Data: gap between filled and empty levels and maximum shift of a host atom of 16 point defects in crystals that contain selenium, each value calculated in the unnamed code with PBEsol.

```
crystal        crystal structure                                                   defect  gap between filled and empty levels (eV)  max. shift of a host atom (Å)
Ag4Bi4Se7S                   R3m                        Ag interstitial, cell of 33 atoms                                     0.000                           2.23
InAgSe2O8                   C2/m                        Se interstitial, cell of 37 atoms                                     0.944                           1.27
Zn2CdHg3Se3S3               P31m                      Hg-on-Se antisite, cell of 36 atoms                                     0.110                           0.96
Ag2HgSiTe2Se2                 C2                        Cu interstitial, cell of 33 atoms                                     0.000                           0.91
Pb6Te2Se3S                  C2/m                        Pb interstitial, cell of 37 atoms                                     0.000                           0.80
PbSe                   rock salt                        Se interstitial, cell of 33 atoms                                     0.027                           0.57
Be4CdSe2S3                   R3m                         O interstitial, cell of 41 atoms                                     1.774                           0.43
ScAsSe                    I4/mmm                         C interstitial, cell of 31 atoms                                     0.000                           0.31
ZnHg3Se2S2                  Pmm2                             Zn vacancy, cell of 31 atoms                                     0.000                           0.27
GeSn4Te4Se                    Cm        Se-on-Sn antisite (site 4 of 4), cell of 30 atoms                                     0.000                           0.22
Ta4SeS3N4                   I4mm  S vacancy (next to 4 N, 4 S and 5 Ta), cell of 23 atoms                                     0.000                           0.22
SnPb5Se2S4                  Cmmm         S-on-Pb antisite (site 3 of 3), cell of 24 atoms                                     0.000                           0.21
InAgGeSe4                    I-4                             Ag vacancy, cell of 34 atoms                                     0.000                           0.20
Zn2Cd5Se6S                   R3m        Cd-on-Zn antisite (site 2 of 2), cell of 42 atoms                                     0.576                           0.16
Mg2SeS                       R3m                         H interstitial, cell of 33 atoms                                     0.463                           0.06
Ca3SnSe4                    Pmmm                      Ca-on-Sn antisite, cell of 32 atoms                                     1.244                           0.03
```

For these crystals, the gap between filled and empty levels gives no clear indication of the maximum shift of a host atom. Of the crystals in the table, 4 contain silver. Their mean maximum shift of a host atom is 1.15 Å, against 0.35 Å for the remaining ones.